### Density, longitudinal speed of sound and Poisson's ratio of crystals of space group Cm

For 7 crystals of space group Cm, the density, longitudinal speed of sound and Poisson's ratio were calculated with PET-OMat-S using UPET, and the results are given below.

\begin{tabular}{lrrr}
\hline
crystal & density (g/cm³) & longitudinal speed of sound (km/s) & Poisson's ratio \\
\hline
Co2NiRhRu & 10.479 & 5.407 & 0.241 \\
Ta2CrW3C6 & 13.649 & 6.680 & 0.246 \\
Co4Ni2Ru & 9.512 & 5.670 & 0.270 \\
Al2GaIn2Sb5 & 4.911 & 3.878 & 0.270 \\
Ge2SnPb & 6.173 & 3.334 & 0.271 \\
Cs4Sb3P3 & 3.625 & 1.999 & 0.279 \\
FeCo3Si2 & 7.390 & 6.136 & 0.367 \\
\hline
\end{tabular}

Where the longitudinal speed of sound is higher, the density is mostly higher too. Compare FeCo3Si2 and Co2NiRhRu: the longitudinal speed of sound is 6.136 km/s for FeCo3Si2 and 5.407 km/s for Co2NiRhRu, while the density is 7.390 g/cm³ and 10.479 g/cm³. So the crystal with the higher longitudinal speed of sound here has the lower density. Whether each of these crystals can be made is not shown by such calculations. Some exist only on paper.